The table lists the defect formation energy and maximum shift of a host atom of 10 tungsten interstitials, calculated with PBE+D3(BJ) in VASP.

| crystal | crystal structure | defect | defect formation energy (eV) | max. shift of a host atom (Å) |
|---|---|---|---|---|
| NbWMo2S8 | Pmm2 | W interstitial, cell of 25 atoms | 1.00 | 3.01 |
| NbWSe2S2 | P-6m2 | W interstitial, cell of 25 atoms | 1.44 | 0.99 |
| WMoS4 | P-6m2 | W interstitial, cell of 25 atoms | 2.65 | 3.02 |
| TaW3Se8 | Pmm2 | W interstitial, cell of 25 atoms | 2.81 | 1.02 |
| WMo3S8 | Pmm2 | W interstitial, cell of 25 atoms | 3.04 | 0.96 |
| WMo3Se8 | Pmm2 | W interstitial, cell of 25 atoms | 3.98 | 1.04 |
| W4Se3S5 | Pm | W interstitial, cell of 25 atoms | 4.06 | 1.03 |
| WMoSe4 | P-6m2 | W interstitial, cell of 25 atoms | 4.12 | 1.05 |
| W2TeS3 | P3m1 | W interstitial, cell of 25 atoms | 4.30 | 1.03 |
| WSe2 | P6_3/mmc | W interstitial, −3% biaxial strain in the (0001) plane, cell of 25 atoms | 6.23 | 1.02 |

A clear trend of the defect formation energy with the maximum shift of a host atom is not found for these crystals. Separating the 6 crystals that contain selenium from the others gives mean maximum shifts of a host atom of 1.02 Å and 2.00 Å, respectively. Only neutral defects are considered, with energies given for exchange of atoms with the pure elements.